### The lattice parameter a, density, electronic permittivity and maximum zone-centre phonon frequency without LO shift of crystals of space group Immm that contain nitrogen

The table below lists the lattice parameter a, density, electronic permittivity and maximum zone-centre phonon frequency without LO shift of 7 crystals of space group Immm that contain nitrogen. All values were calculated with PBEsol in VASP.

\begin{tabular}{lrrrr}
\hline
crystal & a (Å) & density (g/cm³) & electronic relative permittivity & max. phonon at Γ, no LO shift (cm⁻¹) \\
\hline
Al2BN3 & 2.708 & 4.00 & 6.55 & 802.9 \\
AlGa2N3 & 2.947 & 6.38 & 6.94 & 604.6 \\
ScAl2N3 & 2.955 & 4.17 & 7.05 & 667.2 \\
Al2InN3 & 2.997 & 5.93 & 6.46 & 665.7 \\
YAl2N3 & 3.025 & 4.86 & 7.27 & 651.7 \\
Sc2InN3 & 3.220 & 5.85 & 9.53 & 547.2 \\
Hf2SN2 & 3.477 & 8.55 & 8.03 & 678.4 \\
\hline
\end{tabular}

As a general tendency, the electronic permittivity and the lattice parameter a rise together: crystals whose electronic permittivity is higher usually have a larger lattice parameter a. This does not hold for AlGa2N3 and Al2InN3. Although AlGa2N3 has the higher electronic permittivity of the two (6.94 against 6.46), its lattice parameter a is smaller, at 2.947 Å against 2.997 Å.